## Crystals of space group P3m1 compared by effective hole mass and band gap

The table lists 6 crystals of space group P3m1 with their effective hole mass and band gap. We calculate all values with PBE in GPAW 26.7.0. Before these calculations we relax all structures with rev-vdW-DF2. PBE tends to give band gaps that are smaller than measured ones.

\begin{tabular}{lrr}
\hline
crystal & hole mass (mₑ) & band gap (eV) \\
\hline
Mo4Te7Se & 1.581 & 0.47 \\
W2Mo2TeSe7 & 1.472 & 0.69 \\
ScGe2SbS5 & 1.248 & 0.77 \\
WMo3Te5Se3 & 1.039 & 0.42 \\
ScGe2SbSe5 & 0.805 & 0.60 \\
YGe2SbTe5 & 0.169 & 0.50 \\
\hline
\end{tabular}

The effective hole mass neither rises nor falls in any clear way with the band gap here.